Computed minimum direct gaps of crystals that contain lead

Calculations with AM05, performed in SIESTA 5.4.2, yield the minimum direct gaps of the 10 crystals that contain lead listed below. The geometries on which these values rest were obtained by relaxation with PBE. The column of mean atomic masses does not derive from the calculations. It follows from the composition given by the formula.

```
crystal            structure  mean atomic mass (u)  minimum direct gap (eV)
Pb5SeS4                 Immm                   124                    0.499
PbZrO3                  Amm2                    69                    2.869
VPb2SbO6                Amm2                    68                    1.626
LiPb2IO6               Fm-3m                    64                    2.070
Cs2PbO3               Cmc2_1                    87                    1.403
PbZrO3      cubic perovskite                    69                    2.381
Pb2SeS                  R-3m                   131                    0.478
Cs2GePbI6             P4/mmm                   131                    0.846
AlPbH2O2F3               P-1                    36                    4.650
Si5PbN8                   Pm                    33                    1.769
```

The mean atomic mass and the minimum direct gap tend to move in opposite directions across the table. The tendency does not hold for PbZrO3 (Amm2) and Si5PbN8. With a mean atomic mass of 69 u, PbZrO3 (Amm2) exceeds Si5PbN8 (33 u), but the minimum direct gap of PbZrO3 (Amm2), 2.869 eV, is larger than that of Si5PbN8, 1.769 eV.

Averaged over the 6 crystals that contain oxygen, the minimum direct gap is 2.500 eV, compared with 0.898 eV for the others. The minimum direct gap ranges from 0.478 eV for Pb2SeS to 4.650 eV for AlPbH2O2F3.